I calculated the mean nearest-neighbour distance and density of 17 crystals of space group Pm-3m that contain silicon with PBEsol, using Quantum ESPRESSO, and collected the results in the table below. The column with the mean atomic mass comes from the formulas, not from the calculations.

| crystal | mean nearest-neighbour distance (Å) | density (g/cm³) | mean atomic mass (u) |
|---|---|---|---|
| Ba3SiSe | 3.27 | 3.928 | 103.8 |
| Ba3SiS | 3.18 | 3.887 | 94.4 |
| Mg8SiGe3 | 2.75 | 2.854 | 36.7 |
| Mg8Si3Ge | 2.74 | 2.298 | 29.3 |
| Ca3SiN | 2.57 | 2.527 | 32.5 |
| Ca3SiO | 2.52 | 2.701 | 32.9 |
| Si | 2.51 | 2.946 | 28.1 |
| NiIr3Si8 | 2.37 | 8.125 | 71.7 |
| Ni3PtSi8 | 2.36 | 5.968 | 49.7 |
| Ni3IrSi8 | 2.35 | 6.061 | 49.4 |
| CoRu3Si8 | 2.32 | 5.713 | 48.9 |
| Ti3CoSi8 | 2.32 | 3.671 | 35.6 |
| CoNi3Si8 | 2.31 | 4.972 | 38.3 |
| Co3NiSi8 | 2.30 | 5.069 | 38.3 |
| MgNi3Si | 2.26 | 5.217 | 45.7 |
| AlFe3Si | 2.23 | 5.270 | 44.5 |
| NbSi3N4 | 2.14 | 4.940 | 29.1 |

Most crystals with a higher density also come out with a higher mean atomic mass. Against this tendency, the mean atomic mass of AlFe3Si (44.5 u) is lower than that of Ba3SiS (94.4 u), although AlFe3Si has a higher density (5.270 g/cm³ against 3.887 g/cm³).

Although its atoms are heavier, Ba3SiS is less dense than AlFe3Si. Its volume per atom is 40.34 Å³, compared with 14.03 Å³ for AlFe3Si. Density is the mean atomic mass over the volume per atom, so the larger volume accounts for the difference. CoRu3Si8 is a further exception when compared with Ba3SiSe. Its density of 5.713 g/cm³ is higher than the 3.928 g/cm³ of Ba3SiSe, and still its mean atomic mass of 48.9 u is lower than the 103.8 u of Ba3SiSe. Ba3SiSe has heavier atoms than CoRu3Si8 and is still the less dense of the two. This follows from the volumes per atom, 43.88 Å³ for Ba3SiSe and 14.21 Å³ for CoRu3Si8: density is mean atomic mass over volume per atom, and the volume difference outweighs the mass difference.